Maximum atomic spin moment and gap between filled and empty levels for a set of gallium vacancies

Values: maximum atomic spin moment and gap between filled and empty levels of 8 gallium vacancies, obtained from LDA calculations run in GPAW. The crystal structures were relaxed beforehand with PBE.

```
crystal	crystal structure	defect	max. spin moment of an atom (μB)	gap between filled and empty levels (eV)
Al2Ga3AsP4	Imm2	Ga vacancy (next to 1 As and 3 P), cell of 29 atoms	0.116	0.000
Ga3AlN4	P-43m	Ga vacancy, cell of 31 atoms	0.225	0.301
GaN	wurtzite	Ga vacancy, +4.5% biaxial strain in the (0001) plane, cell of 35 atoms	0.241	0.000
Ga5InN6	Pm	Ga vacancy (site 2 of 5), cell of 23 atoms	0.262	0.000
AlGa2N3	P6_3mc	Ga vacancy (site 2 of 2), cell of 35 atoms	0.270	0.161
AlGaO3	R32	Ga vacancy, cell of 39 atoms	0.282	0.000
GaF3	R-3c	Ga vacancy, cell of 31 atoms	0.365	0.284
CaGa4O7	C2/c	Ga vacancy (site 1 of 2), cell of 23 atoms	0.439	0.069
```

No clear link between gap between filled and empty levels and maximum atomic spin moment appears in these values.